Table of Young's modulus and minimum optical phonon frequency for crystals that contain silver

Below, the Young's modulus and minimum optical phonon frequency are listed for 12 crystals that contain silver. These values were obtained from calculations with PET-OMat-S in UPET 0.3.1.

<table>
<tr><th>crystal</th><th>Young's modulus (GPa)</th><th>min. optical phonon at Γ (cm⁻¹)</th></tr>
<tr><td>ScAgSe2 (P4/mmm)</td><td>58</td><td>−69</td></tr>
<tr><td>CsYAg8 (C2/m)</td><td>24</td><td>21</td></tr>
<tr><td>Ag3Au2PdSn2 (Pm)</td><td>53</td><td>37</td></tr>
<tr><td>CoAgSn2 (Pmn2_1)</td><td>43</td><td>39</td></tr>
<tr><td>MnCuAgSiTe4 (I-4)</td><td>45</td><td>42</td></tr>
<tr><td>Ca2Ga3Ag3 (Pm)</td><td>54</td><td>43</td></tr>
<tr><td>Cu3Ag3Bi2 (Pmm2)</td><td>59</td><td>44</td></tr>
<tr><td>NbVAg2O6 (R3)</td><td>45</td><td>68</td></tr>
<tr><td>In2Ni3Cu2Ag (Pmm2)</td><td>106</td><td>88</td></tr>
<tr><td>AgPN2 (I-42d)</td><td>213</td><td>93</td></tr>
<tr><td>Al4Ni2AgRu (P4/mmm)</td><td>121</td><td>95</td></tr>
<tr><td>AlCo2Ag (Heusler)</td><td>110</td><td>167</td></tr>
</table>

A tendency can be seen for the minimum optical phonon frequency to be higher where the Young's modulus is higher. An exception is seen with ScAgSe2 and MnCuAgSiTe4: ScAgSe2 has the higher Young's modulus (58 GPa against 45 GPa), yet its minimum optical phonon frequency (−69 cm⁻¹) is lower than that of MnCuAgSiTe4 (42 cm⁻¹). Similar values of Young's modulus, 58 GPa for ScAgSe2 and 59 GPa for Cu3Ag3Bi2, go here with clearly different minimum optical phonon frequencies: −69 cm⁻¹ and 44 cm⁻¹.

Where a phonon frequency is listed as negative in the table, an imaginary frequency is meant. The structure in question is therefore not stable in this form.